The table lists work function and density of states near the Fermi level for 15 films with (100) faces. All values were calculated with r2SCAN in the unnamed code. The crystal structures were relaxed beforehand with PBEsol.

```
crystal        crystal structure    film  work function (eV)  DOS within 0.2 eV of the Fermi level (states/eV per atom)
VO2(100)                  rutile   9.1 Å                5.95                                                        0.3
Pd4S(100)                P-42_1c   5.1 Å                5.11                                                        1.0
NiPtSi(100)                I-4m2   9.7 Å                5.10                                                        0.4
FeNi(100)                   C2/m  16.2 Å                4.92                                                        0.8
NiPtMo(100)                 Imm2   5.4 Å                4.78                                                        0.7
CoNiSiGe(100)               P2_1   4.5 Å                4.78                                                        0.6
TiTaSi4(100)                Amm2   5.3 Å                4.69                                                        0.6
Ni3Sn2(100)                 Pnma   3.5 Å                4.36                                                        0.8
ZrHf4C5(100)                C2/m   4.7 Å                4.01                                                        0.8
Ta2Ga3(100)                 P4/m  15.8 Å                3.98                                                        0.4
TaWMo(100)                  Fmm2   6.4 Å                3.98                                                        1.2
Hf3Ge2(100)               P4/mbm  14.2 Å                3.90                                                        0.7
TaNb3N4(100)                Imm2   5.9 Å                3.86                                                        0.6
CaSb2(100)                  Cmcm   6.8 Å                3.76                                                        0.5
Zr2Ga(100)                I4/mcm  13.2 Å                3.07                                                        0.9
```

The density of states near the Fermi level ranges from 0.3 states/eV per atom for VO2(100) to 1.2 states/eV per atom for TaWMo(100). In this table, the density of states near the Fermi level and the work function show no clear relation.